Shown below are 9 crystals of space group I-42d with their density and volume per atom. All values were calculated with r2SCAN+rVV10 using the unnamed plane-wave code.

| crystal | density (g/cm³) | volume per atom (Å³) |
|---|---|---|
| CuPN2 | 5.35 | 9.5 |
| NaPN2 | 3.19 | 10.7 |
| ScAlN2 | 3.39 | 12.3 |
| GeSn2N4 | 6.56 | 13.2 |
| MgSiP2 | 2.29 | 20.7 |
| LiInS2 | 3.44 | 22.5 |
| LiYS2 | 2.64 | 25.1 |
| AgInTe2 | 5.93 | 33.4 |
| MgCdTe2 | 4.79 | 34.0 |

- Knowing the volume per atom of a crystal in this table says little about its density.
- The density of a crystal follows from two numbers: the mean atomic mass and the volume per atom. Dividing the first, in u, by the second, in Å³, and multiplying by 1.6605 gives g/cm³.
- The density ranges from 2.29 g/cm³ for MgSiP2 to 6.56 g/cm³ for GeSn2N4.